The values of Debye temperature, shear modulus and mean nearest-neighbour distance shown here for 10 crystals of space group P4/mmm were obtained from calculations with PBE, run in the unnamed plane-wave code.

| crystal | elastic Debye temperature (K) | shear modulus (GPa) | mean nearest-neighbour distance (Å) |
|---|---|---|---|
| TiTaC2 | 703.30 | 217.0 | 2.1968 |
| K2TaSbO6 | 613.50 | 117.0 | 2.1740 |
| BaSrHf2O6 | 478.84 | 96.8 | 2.2532 |
| MgZnS2 | 461.27 | 48.1 | 2.5845 |
| ZrTiPb2O6 | 450.30 | 83.4 | 2.1620 |
| TiAlCu2 | 399.15 | 49.7 | 2.6605 |
| TiAlIr2 | 387.57 | 106.1 | 2.6780 |
| Ca3PbF8 | 364.41 | 32.3 | 2.4189 |
| Sn2AsP | 280.48 | 35.8 | 2.8521 |
| LiZnPt2 | 274.69 | 54.4 | 2.6004 |

On the whole, mean nearest-neighbour distance and Debye temperature move in opposite directions here: where the mean nearest-neighbour distance is larger, the Debye temperature is mostly lower. A departure from this pattern is seen for TiTaC2 and ZrTiPb2O6. Their mean nearest-neighbour distances are 2.1968 Å and 2.1620 Å, so TiTaC2 has the larger mean nearest-neighbour distance, but the Debye temperatures are 703.30 K and 450.30 K, so the Debye temperature of TiTaC2 is higher.